**The shear modulus and heat capacity at 300 K of elemental crystals**

Below, the shear modulus and heat capacity at 300 K of 15 elemental crystals are shown. These values were obtained from PET-OMAD-S calculations in UPET 0.3.1.

```
crystal        shear modulus (GPa)  isobaric heat capacity at 300 K (J/(K·mol of atoms))
C (diamond)                  471.1                                                   6.5
Si (P6_3/mmc)                 49.8                                                  20.2
Si (Cmcm)                     43.4                                                  20.2
Ru (hcp)                     191.7                                                  23.2
Ge (P4_32_12)                 35.2                                                  23.8
Rh (R-3m)                    154.2                                                  23.8
Ti (P6/mmm)                   51.7                                                  23.8
Ru (fcc)                     204.7                                                  23.9
Ir (R-3m)                    208.1                                                  24.4
Pd (R-3m)                     32.1                                                  24.5
Sb (R-3m)                     25.1                                                  24.6
Ga (Cmce)                     26.2                                                  24.8
Ba (fcc)                       5.1                                                  25.1
In (Cmce)                     13.4                                                  25.3
Pb (hcp)                       7.5                                                  27.2
```

A tendency is seen between shear modulus and heat capacity at 300 K. Where the shear modulus is higher, the heat capacity at 300 K is mostly lower. Ir is an exception. Its shear modulus is higher than that of Si (Cmcm) (208.1 GPa against 43.4 GPa). Yet its heat capacity at 300 K, 24.4 J/(K·mol of atoms), is higher than that of Si (Cmcm), 20.2 J/(K·mol of atoms).

Ru (fcc) and Si (P6_3/mmc) also go against the tendency. Ru (fcc) has the higher shear modulus (204.7 GPa against 49.8 GPa). Yet its heat capacity at 300 K is higher than that of Si (P6_3/mmc): 23.9 J/(K·mol of atoms) against 20.2 J/(K·mol of atoms). The shear modulus ranges from 5.1 GPa for Ba to 471.1 GPa for C.